The volume per atom, density of states near the Fermi level and density of crystals that contain copper

The table below lists the volume per atom, density of states near the Fermi level and density of 12 crystals that contain copper, all calculated with PBEsol in VASP.

| crystal | volume per atom (Å³) | DOS within 0.2 eV of the Fermi level (states/eV per atom) | density (g/cm³) |
|---|---|---|---|
| CuAu3Sn4 (P2/m) | 21.50 | 0.3 | 10.90 |
| Cu3Bi2 (P-3m1) | 19.68 | 0.4 | 10.27 |
| Ba2CuCl2O2 (I4/mmm) | 19.25 | 0.1 | 5.43 |
| AlTlCu (Fmmm) | 19.06 | 0.4 | 8.56 |
| Cu2AgSn (Heusler) | 15.32 | 0.2 | 9.58 |
| BaCu3O4 (Cmmm) | 14.72 | 0.3 | 5.53 |
| TiAl2Cu (Pmn2_1) | 14.52 | 0.5 | 4.73 |
| TiNbCu3 (I4mm) | 13.65 | 0.6 | 8.06 |
| InNi2Cu (F-43m) | 12.85 | 0.6 | 9.55 |
| CdCu3O4 (P3m1) | 12.21 | 1.0 | 6.24 |
| CuPtO2 (Pmna) | 11.69 | 0.5 | 10.32 |
| CuAuO2 (P-3m1) | 11.06 | 0.9 | 10.98 |

The volume per atom spans a range from 11.06 Å³ for CuAuO2 up to 21.50 Å³ for CuAu3Sn4. On the whole, the density of states near the Fermi level is lower where the volume per atom is larger. This is a tendency, not a strict law. Cu3Bi2 is an exception: its volume per atom is larger than that of Cu2AgSn (19.68 Å³ against 15.32 Å³), yet its density of states near the Fermi level is higher, 0.4 states/eV per atom against 0.2 states/eV per atom.